# Calculated values of density and volume per atom for crystals of three elements

We calculated the density and volume per atom of 14 crystals of three elements with PBE+D3(BJ), running VASP, and the values are set out in the table below. The mean atomic mass was derived from the formula of each crystal rather than from the calculations.

| crystal | density (g/cm³) | volume per atom (Å³) | mean atomic mass (u) |
|---|---|---|---|
| Sc2Bi2S3 (R-3m) | 5.905 | 24.27 | 86.29 |
| Sn3Se4S2 (P-3m1) | 5.536 | 24.53 | 81.79 |
| SrBi2O4 (C2/m) | 7.492 | 18.03 | 81.37 |
| GeSn3C2 (I-4m2) | 6.334 | 19.79 | 75.46 |
| Sn4Se3S5 (Pm) | 5.072 | 23.79 | 72.67 |
| NbWS4 (C2/m) | 6.224 | 18.01 | 67.50 |
| Zr2Br3Cl3 (P-62m) | 3.815 | 28.75 | 66.06 |
| Al2TeSe (P-6m2) | 3.935 | 27.49 | 65.13 |
| ZrBr2Cl2 (P2) | 3.530 | 30.29 | 64.39 |
| NbBiCl8 (P2) | 3.361 | 28.92 | 58.55 |
| SbIF4 (P4/nmm) | 4.563 | 19.69 | 54.11 |
| Mg2SeS (R3m) | 2.767 | 23.96 | 39.91 |
| Mg2BrCl3 (Cm) | 2.796 | 23.25 | 39.14 |
| InB5N6 (P-6m2) | 3.105 | 11.27 | 21.08 |

As a tendency, the density increased along with the mean atomic mass across the table. One exception was Sc2Bi2S3: its mean atomic mass was higher than that of SrBi2O4 (86.29 u against 81.37 u), yet its density, 5.905 g/cm³, was lower than the 7.492 g/cm³ of SrBi2O4. Density is the mean atomic mass divided by the volume per atom. For Sc2Bi2S3 the atoms were the heavier, but the volume per atom was 24.27 Å³ against 18.03 Å³ for SrBi2O4, and this larger volume made Sc2Bi2S3 the less dense of the two.